**Mean nearest-neighbour distance and minimum direct gap of crystals of space group C2/m that contain oxygen**

This table covers 12 crystals of space group C2/m that contain oxygen and gives mean nearest-neighbour distance and minimum direct gap for each. The values come from r2SCAN calculations run in VASP 6.6.1.

```
crystal	mean nearest-neighbour distance (Å)	minimum direct gap (eV)
SiO2	1.769	6.89
Y2Ti2O7	1.905	4.44
Ag2CO3	1.698	0.80
TaGaO4	1.892	4.91
ScAlCu2O4	1.882	2.34
ScTaPb2O6	2.129	2.87
TiO2	1.856	3.39
KTlO	2.452	2.07
Sr2ZrHfO6	2.164	4.44
Sr2PtTeO6	2.055	2.57
Zr3SnO8	2.084	3.16
Si2GeSnO8	1.819	3.45
```

No clear link between mean nearest-neighbour distance and minimum direct gap appears here. No crystal in the table exceeds SiO2 in minimum direct gap, at 6.89 eV. None falls below Ag2CO3, at 0.80 eV.